## Elastic constant C11, elastic constant C12, mean nearest-neighbour distance and elastic constant C13 of crystals of space group R3

The table below lists elastic constant C11, elastic constant C12, mean nearest-neighbour distance and elastic constant C13 for 8 crystals of space group R3, calculated with PBEsol in the unnamed plane-wave code.

```
crystal    C11 (GPa)  C12 (GPa)  mean nearest-neighbour distance (Å)  C13 (GPa)
Cd2BiSbO6     216.08      129.5                                2.091       77.1
CdSbO3        205.65      139.2                                2.089       75.8
CdBiO3        199.66      121.5                                2.178       76.0
GaIn6P7       122.18       46.1                                2.478       38.5
GaIn6As7       99.93       38.9                                2.570       32.7
In6BSb7        80.79       31.7                                2.622       27.7
GaIn6Sb7       76.62       29.8                                2.760       25.2
AlIn6Sb7       74.86       30.1                                2.767       25.6
```

The mean nearest-neighbour distance ranges from 2.089 Å for CdSbO3 to 2.767 Å for AlIn6Sb7. As a tendency, the crystals whose mean nearest-neighbour distance is larger show a lower elastic constant C12. Against the tendency, AlIn6Sb7 shows a larger mean nearest-neighbour distance than GaIn6Sb7 (2.767 Å against 2.760 Å) together with a higher elastic constant C12 (30.1 GPa against 29.8 GPa). The series GaIn6P7 2.478 Å, GaIn6As7 2.570 Å, GaIn6Sb7 2.760 Å replaces one element by the next heavier member of its group each time. The mean nearest-neighbour distance increases at every step.